Here we have calculated the minimum optical phonon frequency, Fermi velocity, maximum zone-centre phonon frequency without LO shift and formation energy for 7 crystals that contain vanadium, using HSE06 as the method and the unnamed code as the program, and collected the results in a table.

| crystal | structure | min. optical phonon at Γ (cm⁻¹) | mean Fermi velocity (×10⁵ m/s) | max. phonon at Γ, no LO shift (cm⁻¹) | formation energy (eV/atom) |
|---|---|---|---|---|---|
| V2AlC | R-3m | 179.7 | 3.209 | 732.2 | -0.5375 |
| NbV3 | P4/mmm | -34.3 | 4.448 | 256.5 | 0.0791 |
| VS | NiAs type | 180.2 | 4.477 | 407.0 | -0.9819 |
| Nb2V | I4/mmm | 153.9 | 4.631 | 203.6 | 0.0523 |
| V3Mo | P4/mmm | 211.0 | 4.816 | 298.4 | -0.0640 |
| V2In | I4/mmm | 164.6 | 5.468 | 327.9 | -0.0449 |
| VMo3 | Fm-3m | 227.6 | 8.130 | 293.2 | -0.1147 |

In most cases, the crystal with the higher formation energy of a pair is also the one whose maximum zone-centre phonon frequency without LO shift is lower, so one property tends to fall as the other rises. The comparison of V2In with VMo3 goes against the trend. Although V2In has the higher formation energy of the two, -0.0449 eV/atom rather than -0.1147 eV/atom, its maximum zone-centre phonon frequency without LO shift is higher: 327.9 cm⁻¹ against 293.2 cm⁻¹. Of all the crystals listed, NbV3 has the highest formation energy (0.0791 eV/atom) and VS the lowest (-0.9819 eV/atom). Before moving on, check the sign of every phonon frequency in the table. A negative entry is the usual way of writing an imaginary frequency, and such a frequency means the structure is not stable in this form.